I have now computed volume per atom and band gap for 11 crystals that contain oxygen with r2SCAN, running VASP 6.6.1, and the results are collected in the following table.

| crystal | structure | volume per atom (Å³) | band gap (eV) |
|---|---|---|---|
| NaZrTiBiO6 | Cm | 15.91 | 3.42 |
| Sr2TaBiO6 | P2_1/c | 14.92 | 0.00 |
| GeS2O6 | P2_1/c | 13.02 | 3.97 |
| ScVPb2O6 | P4/mmm | 12.65 | 0.00 |
| HfO2 | Pbcn | 12.10 | 5.30 |
| AgWO3 | cubic perovskite | 11.86 | 0.00 |
| YTi2AgO6 | I-42m | 11.22 | 1.78 |
| BaAl2SnO6 | P4/mmm | 10.66 | 0.00 |
| ZnFe4NiO8 | R3m | 10.63 | 0.63 |
| TiAl2PbO6 | P4/mmm | 9.97 | 0.64 |
| Mg2SiO4 | spinel | 9.32 | 5.98 |

Knowing the volume per atom of a crystal here tells me little about its band gap.